We calculated the minimum optical phonon frequency and maximum zone-centre phonon frequency without LO shift of 20 crystals of two elements. The method was PET-OMat-S, and the program was UPET. The results are in the table. The mean atomic mass came from the formula alone, not from the calculations.

<table>
<tr><th>crystal</th><th>structure</th><th>min. optical phonon at Γ (cm⁻¹)</th><th>max. phonon at Γ, no LO shift (cm⁻¹)</th><th>mean atomic mass (u)</th></tr>
<tr><td>Sr4Pb3</td><td>I-43d</td><td>26.03</td><td>109.9</td><td>138.87</td></tr>
<tr><td>In2Pb</td><td>cubic Laves</td><td>-32.43</td><td>165.7</td><td>145.61</td></tr>
<tr><td>Ta8Pt</td><td>I4/mmm</td><td>86.98</td><td>170.2</td><td>182.52</td></tr>
<tr><td>Ag2Mo</td><td>Immm</td><td>90.35</td><td>170.8</td><td>103.90</td></tr>
<tr><td>SrRh2</td><td>cubic Laves</td><td>66.53</td><td>200.3</td><td>97.81</td></tr>
<tr><td>Ti2Nb</td><td>P-3m1</td><td>-88.81</td><td>224.0</td><td>62.88</td></tr>
<tr><td>MoGe2</td><td>I4/mmm</td><td>173.66</td><td>242.0</td><td>80.40</td></tr>
<tr><td>Ru3Sn2</td><td>R-3m</td><td>57.22</td><td>245.5</td><td>108.13</td></tr>
<tr><td>Ni3Au</td><td>R-3m</td><td>63.66</td><td>273.1</td><td>93.26</td></tr>
<tr><td>Mn15Co</td><td>Pm-3m</td><td>-58.42</td><td>275.1</td><td>55.19</td></tr>
<tr><td>CoCu3</td><td>Cmme</td><td>-97.73</td><td>277.0</td><td>62.39</td></tr>
<tr><td>FeNi2</td><td>P2/m</td><td>119.09</td><td>282.6</td><td>57.74</td></tr>
<tr><td>NiAs2</td><td>Pnnm</td><td>123.09</td><td>285.8</td><td>69.51</td></tr>
<tr><td>Fe3Ni2</td><td>Fmmm</td><td>91.82</td><td>302.0</td><td>56.98</td></tr>
<tr><td>Si3Bi4</td><td>P-43m</td><td>45.00</td><td>322.8</td><td>131.45</td></tr>
<tr><td>Al3Rh</td><td>Cu3Au type</td><td>124.08</td><td>353.0</td><td>45.96</td></tr>
<tr><td>Cr7W6</td><td>R-3m</td><td>62.81</td><td>358.2</td><td>112.85</td></tr>
<tr><td>Co2P</td><td>antifluorite</td><td>291.68</td><td>400.6</td><td>49.61</td></tr>
<tr><td>TiSi</td><td>Pnma</td><td>167.87</td><td>440.6</td><td>37.98</td></tr>
<tr><td>Si7C3</td><td>I-4m2</td><td>-568.19</td><td>795.3</td><td>23.26</td></tr>
</table>

Maximum zone-centre phonon frequency without LO shift and mean atomic mass tended to move in opposite directions. A higher maximum zone-centre phonon frequency without LO shift usually came with a lower mean atomic mass. Si3Bi4 went against this. Its maximum zone-centre phonon frequency without LO shift was higher than that of Ti2Nb (322.8 cm⁻¹ against 224.0 cm⁻¹). Yet its mean atomic mass was higher: 131.45 u against 62.88 u. Compare Ta8Pt with Ag2Mo. Their maximum zone-centre phonon frequency without LO shift values were close, 170.2 cm⁻¹ and 170.8 cm⁻¹. Their mean atomic mass values, 182.52 u and 103.90 u, were clearly apart. We read the negative entries in the table as imaginary frequencies. Where they appeared, the structure was not stable in this form.